Calculated bulk modulus, Poisson's ratio, volume per atom and elastic constant C44 of crystals that contain molybdenum

For each of the 9 crystals that contain molybdenum below, the bulk modulus, Poisson's ratio, volume per atom and elastic constant C44 were calculated with PBE, using the unnamed code.

| crystal | structure | bulk modulus (GPa) | Poisson's ratio | volume per atom (Å³) | C44 (GPa) |
|---|---|---|---|---|---|
| CsInWMoO8 | P3m1 | 22 | 0.244 | 21.6 | 11.1 |
| CsScMo2O8 | P-3m1 | 23 | 0.232 | 21.0 | 11.8 |
| Cs2TlMoF6 | Fm-3m | 31 | 0.353 | 21.9 | 6.0 |
| MoTe2 | Pa-3 | 82 | 0.290 | 25.8 | 32.1 |
| Zn3Mo | Cu3Au type | 138 | 0.267 | 14.4 | 94.4 |
| MoTeO6 | P4mm | 159 | 0.235 | 14.0 | 60.7 |
| TiAg2MoO6 | P4/mmm | 178 | 0.313 | 12.0 | 56.2 |
| Mo3Ge | Pm-3n | 237 | 0.285 | 15.2 | 103.3 |
| HfMoN2 | P-3m1 | 285 | 0.227 | 11.0 | 218.8 |

On the whole, the volume per atom tends to be smaller where the bulk modulus is higher. The tendency does not hold for MoTe2 and CsInWMoO8. Although MoTe2 has a higher bulk modulus (82 GPa, against 22 GPa for CsInWMoO8), its volume per atom of 25.8 Å³ is larger than the 21.6 Å³ of CsInWMoO8. Of the crystals listed, MoTe2 has the largest volume per atom (25.8 Å³) and HfMoN2 the smallest (11.0 Å³).